# Volume per atom, net spin moment per atom and formation energy across a set of crystals of space group R-3m that contain fluorine

Each row of the table is one of 7 crystals of space group R-3m that contain fluorine, and the columns give the volume per atom, net spin moment per atom and formation energy. These values were obtained by calculation with PBE+U in VASP 6.6.1.

```
crystal      volume per atom (Å³)  net moment per atom (μB)  formation energy (eV/atom)
Tl5CoF8                      22.6                      0.00                      -2.063
Rb4MnCd3F12                  18.7                      0.25                      -2.760
Cs2SrCo2F8                   20.0                      0.46                      -2.909
Rb2SrCo2F8                   18.6                      0.46                      -2.914
K2ZrFe3F12                   17.8                      0.22                      -3.110
Cs2Mn3SiF12                  17.1                      0.28                      -3.185
Rb4Mg3MnF12                  15.7                      0.25                      -3.399
```

For formation energy and net spin moment per atom, this table shows no clear relation.